Here you will find 12 films that contain tin, each with its mean nearest-neighbour distance and electron affinity. None of these values are measured. They come from PBE calculations run in GPAW 26.7.0.

| crystal | crystal structure | film | mean nearest-neighbour distance (Å) | electron affinity (eV) |
|---|---|---|---|---|
| Lu3Zn2AuSn3(110) | – | 7 Å, Zn at the surface | 2.84 | 3.97 |
| SnO2(001) | – | 8 Å, Sn at the surface | 2.02 | 5.95 |
| GeSnO4(110) | I4_1md | 7.0 Å | 1.91 | 6.19 |
| GeSn2C(11-20) | P3m1 | 3.9 Å | 2.22 | 4.09 |
| SnPbTeS(010) | Cm | 8.8 Å | 2.76 | 3.59 |
| SnPbSeS(11-20) | R3m | 6.4 Å | 2.65 | 3.91 |
| SiSnC2(11-20) | R3m | 8.4 Å | 1.93 | 4.66 |
| SiSn2C(11-20) | P3m1 | 3.9 Å | 2.20 | 4.13 |
| ZnSnAs2(11-20) | P3m1 | 8.4 Å | 2.52 | 4.40 |
| NiSnAs2(11-20) | R3m | 6.0 Å | 2.36 | 4.46 |
| MgSnAs2(11-20) | R3m | 8.6 Å | 2.58 | 4.52 |
| SnPbSe2(11-20) | R-3m | 8.7 Å | 2.81 | 3.68 |

As a rule, the electron affinity is smaller where the mean nearest-neighbour distance is larger. This is a tendency, not a strict law. Compare MgSnAs2(11-20) with GeSn2C(11-20). Although MgSnAs2(11-20) has the larger mean nearest-neighbour distance (2.58 Å, against 2.22 Å), its electron affinity of 4.52 eV is larger than the 4.09 eV of GeSn2C(11-20). Lu3Zn2AuSn3(110) and SnPbTeS(010) also go against the tendency. The mean nearest-neighbour distance of Lu3Zn2AuSn3(110) is 2.84 Å and that of SnPbTeS(010) is 2.76 Å, while their electron affinities are 3.97 eV and 3.59 eV, so the electron affinity of Lu3Zn2AuSn3(110) is larger. If you separate the 3 crystals that contain lead from the others, their mean electron affinity is 3.73 eV, against 4.71 eV for the remainder.